Using GPAW 26.7.0 with PBEsol, the volumes per atom were calculated for 13 crystals of space group P-4m2 that contain antimony, and the results are gathered in the table. The mean atomic mass is not a calculated result but follows directly from the chemical formula.

```json
[
  {"crystal": "B2SbAs", "volume per atom (Å³)": 15.6, "mean atomic mass (u)": 55},
  {"crystal": "Mg2Ag2BiSb", "volume per atom (Å³)": 23.3, "mean atomic mass (u)": 99},
  {"crystal": "B2SbN", "volume per atom (Å³)": 11.7, "mean atomic mass (u)": 39},
  {"crystal": "BiSbO4", "volume per atom (Å³)": 12.7, "mean atomic mass (u)": 66},
  {"crystal": "Ga2BiSb", "volume per atom (Å³)": 30.1, "mean atomic mass (u)": 118},
  {"crystal": "LuYPt2Sb2", "volume per atom (Å³)": 22.7, "mean atomic mass (u)": 150},
  {"crystal": "Li4Ag2BiSb", "volume per atom (Å³)": 18.3, "mean atomic mass (u)": 72},
  {"crystal": "Ga3InSb4", "volume per atom (Å³)": 30.0, "mean atomic mass (u)": 101},
  {"crystal": "GaIn7Sb8", "volume per atom (Å³)": 33.6, "mean atomic mass (u)": 115},
  {"crystal": "B2SbP", "volume per atom (Å³)": 14.4, "mean atomic mass (u)": 44},
  {"crystal": "GaAu2Sn2Sb", "volume per atom (Å³)": 23.6, "mean atomic mass (u)": 137},
  {"crystal": "In2Cu2SnSb", "volume per atom (Å³)": 21.3, "mean atomic mass (u)": 100},
  {"crystal": "InBiSb2", "volume per atom (Å³)": 38.8, "mean atomic mass (u)": 142}
]
```

The volume per atom spans from 11.7 Å³ for B2SbN up to 38.8 Å³ for InBiSb2. The mean atomic mass and the volume per atom tend to rise together, with a higher mean atomic mass generally accompanied by a larger volume per atom. LuYPt2Sb2 does not fit this tendency: its mean atomic mass is higher than that of GaIn7Sb8 (150 u against 115 u), yet its volume per atom is smaller (22.7 Å³ against 33.6 Å³). Of the crystals in the table, 4 contain indium. Their mean volume per atom is 30.9 Å³, against 19.2 Å³ for the others.